Crystals that contain carbon: Fermi velocity and density

The Fermi velocity and density in this table come from PBE calculations in GPAW 26.7.0 and cover 12 crystals that contain carbon.

```
crystal  structure  mean Fermi velocity (×10⁵ m/s)  density (g/cm³)
TiMoCN         R3m                             5.1             7.00
HfNbSiC     P4/mmm                             4.9             8.57
VWC2         P-4m2                             3.5             8.75
ZrTaC2        R-3m                             7.2            10.23
ScNbC2      P4/mmm                             4.6             5.78
HfMoCN         R3m                             5.0            11.12
NbSnPbC       P3m1                             4.2             8.07
VInSnC        P3m1                             2.8             6.13
NiC      rock salt                             5.1             6.98
ZrTaSiC        R3m                             4.1             8.59
BaHfCCl        R3m                             4.9             7.20
NbMoCN      P4/mmm                             6.0             8.42
```

Between Fermi velocity and density there is no clear pattern in this table. HfMoCN and NiC have nearly the same Fermi velocity (5.0 ×10⁵ m/s and 5.1 ×10⁵ m/s), but clearly different densities (11.12 g/cm³ and 6.98 g/cm³).